Computed band gap, electron affinity, surface energy and ionisation energy for a set of films with (11-20) faces

Listed below are the band gap, electron affinity, surface energy and ionisation energy of 15 films with (11-20) faces, each of them calculated at the PBEsol level with GPAW.

| crystal | crystal structure | film | band gap (eV) | electron affinity (eV) | surface energy (J/m²) | ionisation energy (eV) |
|---|---|---|---|---|---|---|
| ZnS(11-20) | wurtzite | 3.8 Å | 3.147 | 3.2 | 0.414 | 6.312 |
| MgZnSeS(11-20) | P3m1 | 6.0 Å | 2.712 | 3.4 | 0.484 | 6.149 |
| MgTe(11-20) | wurtzite | 16.0 Å | 2.563 | 3.3 | 0.338 | 5.892 |
| CdPbSeS(11-20) | R3m | 8.3 Å | 1.645 | 3.7 | 0.290 | 5.309 |
| AlCuTe2(11-20) | R-3m | 4.0 Å | 1.786 | 3.5 | 0.225 | 5.241 |
| HgCdTe2(11-20) | P3m1 | 9.2 Å | 1.204 | 4.0 | 0.194 | 5.224 |
| HgTe(11-20) | wurtzite | 4.6 Å | 1.678 | 3.5 | 0.133 | 5.194 |
| In2BAs3(11-20) | P3m1 | 8.0 Å | 0.641 | 4.2 | 0.229 | 4.847 |
| GaAlSb2(11-20) | R3m | 13.0 Å | 0.542 | 4.1 | 0.602 | 4.689 |
| Ge2Sn3C(11-20) | P3m1 | 4.1 Å | 0.412 | 4.1 | 0.510 | 4.553 |
| BaCaS2(11-20) | R-3m | 4.2 Å | 2.770 | 1.7 | 0.610 | 4.464 |
| CuScO2(11-20) | P6_3/mmc | 6.4 Å | 2.242 | 2.2 | 1.064 | 4.410 |
| TiSiC2(11-20) | P3m1 | 8.1 Å | 0.981 | 3.4 | 2.078 | 4.371 |
| ScAlN2(11-20) | P3m1 | 5.0 Å | 1.765 | 2.6 | 1.732 | 4.344 |
| KBiS2(11-20) | R-3m | 6.1 Å | 0.794 | 3.4 | 0.578 | 4.238 |

Looking across the table, the band gap is mostly smaller where the electron affinity is larger, even if this does not hold for every pair of crystals. MgZnSeS(11-20) runs against this tendency: its electron affinity of 3.4 eV is larger than that of ScAlN2(11-20) (2.6 eV), yet its band gap, 2.712 eV, is larger than the 1.765 eV found for ScAlN2(11-20). Another case runs against the trend. Although the electron affinity of CdPbSeS(11-20) is larger than that of KBiS2(11-20) (3.7 eV versus 3.4 eV), the band gap of CdPbSeS(11-20) is larger, at 1.645 eV compared with 0.794 eV. Of all the crystals listed, In2BAs3(11-20) shows the largest electron affinity (4.2 eV), while the smallest electron affinity belongs to BaCaS2(11-20) (1.7 eV).